Using HSE06@PBE in GPAW, we obtained the band gaps of 7 crystals of space group P6_3mc. The table shows them. The crystal structures were relaxed with PBEsol beforehand. The mean atomic mass follows directly from the composition. It is not computed.

| crystal | mean atomic mass (u) | band gap (eV) |
|---|---|---|
| AlB3N4 | 14.43 | 6.36 |
| SiCO4 | 17.35 | 7.55 |
| SnSiO4 | 35.13 | 4.90 |
| CdHClO | 41.22 | 3.98 |
| ZrC | 51.62 | 1.23 |
| NbInC2 | 57.94 | 1.17 |
| ZnTe | 96.49 | 2.24 |

The band gap ranges from 1.17 eV for NbInC2 to 7.55 eV for SiCO4. A trend links the two properties. When the band gap is larger, the mean atomic mass is usually lower. Compare SiCO4 with AlB3N4. The band gap of SiCO4 is larger, at 7.55 eV against 6.36 eV. But its mean atomic mass is higher, at 17.35 u against 14.43 u. On average, the band gap is 5.48 eV for the 3 crystals that contain oxygen. For the rest, it is 2.75 eV.